Using the chgnet package with CHGNet 0.3.0, we computed the mean nearest-neighbour distance, transverse speed of sound and elastic constant C44 of 7 crystals of three elements, and the table reports the results.

| crystal | structure | mean nearest-neighbour distance (Å) | transverse speed of sound (km/s) | C44 (GPa) |
|---|---|---|---|---|
| HfNiO3 | R-3 | 2.0467 | 2.53 | 50.29 |
| W2MoO9 | P-3m1 | 1.9269 | 3.89 | 149.07 |
| CdCuO2 | P4/mmm | 2.2714 | 2.21 | 36.05 |
| Al2BAs3 | P3m1 | 2.2915 | 1.74 | 10.21 |
| Pb3Te2Se | P-3m1 | 3.1915 | 0.62 | 3.02 |
| LiNbO3 | R-3 | 1.9608 | 2.02 | 6.18 |
| MgBe2N2 | P-3m1 | 1.8562 | 5.64 | 95.81 |

The largest mean nearest-neighbour distance in the table belongs to Pb3Te2Se (3.1915 Å), and the smallest to MgBe2N2 (1.8562 Å). Crystals with a larger mean nearest-neighbour distance tend to have a lower transverse speed of sound, although the trend is not strict. Compared with LiNbO3, HfNiO3 has a larger mean nearest-neighbour distance (2.0467 Å versus 1.9608 Å) but a transverse speed of sound that is higher (2.53 km/s versus 2.02 km/s), contrary to the general tendency.